### Data set: maximum atomic spin moments of crystals of space group R-3

For 16 crystals of space group R-3, we report the maximum atomic spin moments as obtained from calculations with r2SCAN, run in VASP. The calculations start from crystal structures that had previously been relaxed with PBEsol. The mean atomic mass is included for reference and comes from the formula, not from the calculations.

```
crystal    max. spin moment of an atom (μB)  mean atomic mass (u)
CaY2CrO6                                2.1                    37
Cr2S3                                   2.8                    40
Cr2Te3                                  3.2                    97
CoPtF6                                  2.7                    46
MgMn4S6                                 3.8                    40
CaMnO3                                  2.8                    29
MgMnO3                                  2.8                    25
TiMnO3                                  4.4                    30
La2MnFeO6                               3.9                    48
MnSnO3                                  4.5                    44
MnNiO3                                  2.7                    32
CuSnO3                                  0.7                    46
MnFeC2O6                                4.6                    23
VAlO3                                   1.8                    25
TiFeO3                                  3.7                    30
La2AlRuO6                               0.7                    50
```

In this table, the maximum atomic spin moment and the mean atomic mass show no clear relation to each other. Taken together, the 8 crystals in the table that contain manganese reach a mean maximum atomic spin moment of 3.7 μB, while the others average 2.2 μB.